Below are calculated values of the band gaps for 11 crystals that contain strontium. The method is PBE, and the program is Quantum ESPRESSO. Before these calculations, the structures were relaxed with PBEsol. The mean atomic mass in the table was not calculated. It is taken from the formula.

```
crystal             mean atomic mass (u)  band gap (eV)
BaSrCl2F2 (R-3m)                    55.6           3.95
SrHfO3 (P4mm)                       62.8           3.87
SrZrO3 (I4/mcm)                     45.4           3.77
SrHf2PbO6 (P4/mmm)                  74.8           3.30
BaSrTiSnO6 (I-4)                    48.8           3.06
Sr3HfTiSnO9 (Amm2)                  50.1           2.91
Sr2HfTiO6 (I4/m)                    49.8           2.81
Sr3V2O7 (I4/mmm)                    39.7           0.00
SrMnCO2 (Pmmm)                      37.3           0.00
SrAg4SbP (R3m)                      96.0           0.00
SrPd2Ge2 (I4/mmm)                   89.1           0.00
```

The data give no clear trend between the band gap and the mean atomic mass. The 4 crystals that contain hafnium have a mean band gap of 3.22 eV. For the others, the mean is 1.54 eV.